### Calculated volume per atom and minimum optical phonon frequency of crystals that contain silicon

The table below lists the calculated volume per atom and minimum optical phonon frequency of 19 crystals that contain silicon. All values were obtained with PET-OMat-S+D3(BJ) in UPET 0.3.1.

| crystal | structure | volume per atom (Å³) | min. optical phonon at Γ (cm⁻¹) |
|---|---|---|---|
| AuSi2P3 | Imm2 | 18.820 | 68.5 |
| WMoSi4 | P2 | 13.121 | 129.3 |
| CdMoSiO6 | P312 | 11.393 | 94.7 |
| Si7SnC8 | Cm | 10.916 | 121.6 |
| Ga2SiTe | P3m1 | 25.546 | 46.6 |
| Mg2SiSnN4 | I-4 | 12.206 | 222.3 |
| Li4SiCS6 | C2 | 17.932 | -180.0 |
| Si7SnC8 | R3m | 10.923 | 79.5 |
| Fe2Si3 | P-4c2 | 11.634 | -27.8 |
| CoSi | P2_13 | 10.495 | 198.6 |
| Y2Si2O7 | C2/m | 13.095 | 110.0 |
| SiPbC2 | P6_3mc | 14.046 | 57.8 |
| MgSiN2 | R3m | 10.782 | 201.6 |
| SiSe2 | Ibam | 27.072 | 58.3 |
| Hf3Si3P8 | C2 | 19.261 | 36.4 |
| CdCu4HgSi2Se8 | Pm | 22.166 | 24.0 |
| Mg2SiO4 | P-3m1 | 10.472 | 137.8 |
| Cs3La3Si2Cl4 | Cc | 37.200 | 23.3 |
| Hf3Si6Ge3N16 | P1 | 12.304 | 81.3 |

In general, the minimum optical phonon frequency is lower where the volume per atom is larger, although the trend is not strict. The trend does not hold for AuSi2P3 and Fe2Si3. Although the volume per atom of AuSi2P3, 18.820 Å³, is larger than that of Fe2Si3, 11.634 Å³, its minimum optical phonon frequency is higher, at 68.5 cm⁻¹ against -27.8 cm⁻¹. The 3 crystals that contain magnesium have a mean minimum optical phonon frequency of 187.2 cm⁻¹, while the others average 57.6 cm⁻¹. The values of the minimum optical phonon frequency span from -180.0 cm⁻¹, found for Li4SiCS6, to 222.3 cm⁻¹, found for Mg2SiSnN4. A negative entry among the phonon frequencies listed here denotes an imaginary frequency, and its presence shows that the crystal is not stable in the given structure.